Table of substitution energy and distance to the site's neighbours for point defects in crystals that contain sodium

Below are 13 point defects in crystals that contain sodium. For each one, GPAW calculations at the PBEsol level give the substitution energy and distance to the site's neighbours shown.

```json
[
  {"crystal": "NaH", "crystal structure": "rock salt", "defect": "Al-doped, cell of 32 atoms", "substitution energy (eV)": 2.204, "mean distance to neighbours (Å)": 2.42},
  {"crystal": "NaZnH3", "crystal structure": "cubic perovskite", "defect": "Cd-doped, cell of 40 atoms", "substitution energy (eV)": 2.741, "mean distance to neighbours (Å)": 2.60},
  {"crystal": "Na3P", "crystal structure": "P6_3/mmc", "defect": "Si-doped, cell of 24 atoms", "substitution energy (eV)": 2.276, "mean distance to neighbours (Å)": 3.11},
  {"crystal": "Na3Bi", "crystal structure": "Fm-3m", "defect": "Te-doped, cell of 32 atoms", "substitution energy (eV)": -0.707, "mean distance to neighbours (Å)": 3.29},
  {"crystal": "NaSrAs", "crystal structure": "P-62m", "defect": "Se-doped, cell of 27 atoms", "substitution energy (eV)": -0.354, "mean distance to neighbours (Å)": 3.09},
  {"crystal": "Na6ZnSe4", "crystal structure": "P6_3mc", "defect": "Cl-doped, cell of 44 atoms", "substitution energy (eV)": 0.262, "mean distance to neighbours (Å)": 2.88},
  {"crystal": "NaSn5", "crystal structure": "P-42_1m", "defect": "W-doped, cell of 24 atoms", "substitution energy (eV)": 4.339, "mean distance to neighbours (Å)": 3.54},
  {"crystal": "NaCuSe", "crystal structure": "P4/nmm", "defect": "Co-doped, cell of 24 atoms", "substitution energy (eV)": 1.242, "mean distance to neighbours (Å)": 2.47},
  {"crystal": "Na14Mn2O9", "crystal structure": "P-3", "defect": "P-doped, cell of 25 atoms", "substitution energy (eV)": 3.927, "mean distance to neighbours (Å)": 2.70},
  {"crystal": "NaI", "crystal structure": "rock salt", "defect": "Li-doped, cell of 32 atoms", "substitution energy (eV)": 0.179, "mean distance to neighbours (Å)": 3.08},
  {"crystal": "K2NaCl3", "crystal structure": "P-3m1", "defect": "Cs-doped, cell of 24 atoms", "substitution energy (eV)": 0.226, "mean distance to neighbours (Å)": 3.26},
  {"crystal": "Na2S", "crystal structure": "Pnma", "defect": "Ca-doped, cell of 24 atoms", "substitution energy (eV)": -0.023, "mean distance to neighbours (Å)": 2.83},
  {"crystal": "NaGa4", "crystal structure": "I4/mmm", "defect": "Cd-doped, cell of 25 atoms", "substitution energy (eV)": 1.142, "mean distance to neighbours (Å)": 3.36}
]
```

The substitution energy and the distance to the site's neighbours show no clear relation in this table. Of all entries, W-doped NaSn5 shows the largest distance to the site's neighbours (3.54 Å) and Al-doped NaH the smallest (2.42 Å). All defects are neutral, and their energies refer to atoms exchanged with the pure elements.